### Crystals that contain indium: minimum optical phonon frequency and maximum zone-centre phonon frequency without LO shift

I computed minimum optical phonon frequency and maximum zone-centre phonon frequency without LO shift for 10 crystals that contain indium with PET-OMAD-S, using UPET 0.3.1. The results are in the table. I took the mean atomic mass from the formula, not from the calculations.

| crystal | min. optical phonon at Γ (cm⁻¹) | mean atomic mass (u) | max. phonon at Γ, no LO shift (cm⁻¹) |
|---|---|---|---|
| YSc2InN4 (I-4m2) | 131.6 | 43.71 | 513.72 |
| YSc2In2N5 (R3m) | 82.3 | 47.85 | 616.68 |
| ScInPN (P3m1) | 87.2 | 51.19 | 466.34 |
| InBAsP (P3m1) | -25.3 | 57.88 | 797.72 |
| Ga3In3As2P4 (Cm) | 51.4 | 68.95 | 348.79 |
| AlIn4As4P (Cm) | 46.1 | 81.69 | 366.72 |
| InSbAsP (Pmm2) | -128.7 | 85.62 | 179.57 |
| In3Te2S (P-3m1) | 59.2 | 105.29 | 142.80 |
| In7Sb5As2 (R3m) | 20.5 | 111.60 | 206.25 |
| GaInBiAs (R3m) | 32.7 | 117.11 | 227.90 |

The mean atomic mass and the maximum zone-centre phonon frequency without LO shift tend to move in opposite directions here. InBAsP and YSc2InN4 go against this. InBAsP has the higher mean atomic mass (57.88 u against 43.71 u), yet its maximum zone-centre phonon frequency without LO shift is higher: 797.72 cm⁻¹ against 513.72 cm⁻¹. The maximum zone-centre phonon frequency without LO shift is highest for InBAsP, with 797.72 cm⁻¹, and lowest for In3Te2S, with 142.80 cm⁻¹. Negative values in the table stand for imaginary frequencies. Where one appears, I take the structure to be unstable in this form.